Minimum direct gap, electron affinity and ionisation energy of films with (11-20) faces that contain oxygen, a worked exercise

We begin with a table of 14 films with (11-20) faces that contain oxygen, giving the minimum direct gap, electron affinity and ionisation energy of each as calculated with PBE in the program VASP 6.6.1. All geometries were taken from earlier relaxations with PBEsol.

| crystal | crystal structure | film | minimum direct gap (eV) | electron affinity (eV) | ionisation energy (eV) |
|---|---|---|---|---|---|
| LaOF(11-20) | R-3m | 4.0 Å | 3.69 | 1.3 | 4.960 |
| YAlO3(11-20) | P3m1 | 9.9 Å | 3.44 | 2.5 | 5.894 |
| Al2O3(11-20) | R-3c | 9.5 Å | 3.30 | 3.6 | 6.934 |
| NaNbO3(11-20) | R3c | 8.2 Å | 2.89 | 4.2 | 7.066 |
| LiGaO2(11-20) | R-3m | 8.7 Å | 2.67 | 3.3 | 5.942 |
| BaTaSbO6(11-20) | P312 | 8.1 Å | 2.43 | 4.8 | 7.260 |
| KSbO3(11-20) | R-3 | 10.8 Å | 2.40 | 4.0 | 6.394 |
| LaCuO2(11-20) | R-3m | 5.7 Å | 1.76 | 1.5 | 3.251 |
| MgZn2O3(11-20) | P3m1 | 9.7 Å | 1.68 | 4.0 | 5.608 |
| MgZn3O4(11-20) | R3m | 8.1 Å | 1.60 | 4.1 | 5.660 |
| SrMoSnO6(11-20) | P312 | 10.7 Å | 1.59 | 5.3 | 6.885 |
| MgZnO2(11-20) | R-3m | 9.0 Å | 1.15 | 3.6 | 4.782 |
| CdSnO3(11-20) | R-3 | 11.0 Å | 1.14 | 5.7 | 6.816 |
| WO3(11-20) | P6/mmm | 12.3 Å | 0.65 | 6.3 | 6.469 |

As a general tendency, where the minimum direct gap is larger, the electron affinity is smaller. Compare BaTaSbO6(11-20) with MgZnO2(11-20): BaTaSbO6(11-20) has the larger minimum direct gap, 2.43 eV as against 1.15 eV, and yet its electron affinity (4.8 eV) is larger than that of MgZnO2(11-20) (3.6 eV). A further case runs against the trend. For NaNbO3(11-20) the minimum direct gap is 2.89 eV and for LaCuO2(11-20) it is 1.76 eV, so NaNbO3(11-20) has the larger minimum direct gap. Even so, the electron affinity of NaNbO3(11-20), 4.2 eV, is larger than the 1.5 eV of LaCuO2(11-20). At one end of the range of electron affinities stands WO3(11-20), with 6.3 eV. At the other end is LaOF(11-20), with 1.3 eV. Compare MgZnO2(11-20) and CdSnO3(11-20). Their minimum direct gaps are nearly equal (1.15 eV and 1.14 eV), whereas the electron affinity is 3.6 eV for the one and 5.7 eV for the other.